Record of effective electron mass and band gap for crystals that contain magnesium

Runs in GPAW with GLLB-SC gave the effective electron mass and band gap of the 14 crystals that contain magnesium listed in the table. The calculations started from structures already relaxed with PBEsol.

```
crystal       structure  electron mass (mₑ)  band gap (eV)
MgGeN2             P3m1                0.19            1.3
MgPb2TeSe2         Imm2                0.22            1.4
MgHgS2              R3m                0.16            1.8
MgZnCd2Te3S          P1                0.15            2.2
Mg2PI              R-3m                0.32            2.6
Mg5HgTe2Se3S         Cm                0.23            2.6
Mg2Cd2Te3Se        Fmm2                0.16            2.6
Mg2PI               R3m                0.24            2.8
Mg6P3BrCl2          R32                0.36            3.2
MgZnSeS             R3m                0.18            3.4
MgBeSe2            P3m1                0.24            4.6
Mg3Se2S          Cmc2_1                0.26            5.3
MgZr2O5            Cmcm                1.90            7.5
Mg3CdH2F6          C2/m                1.69            8.2
```

In most cases, a crystal with a larger band gap also showed a larger effective electron mass. Against this tendency, the effective electron mass of MgZnSeS (0.18 mₑ) was smaller than that of Mg2PI (R-3m) (0.32 mₑ), even though MgZnSeS had the larger band gap (3.4 eV against 2.6 eV).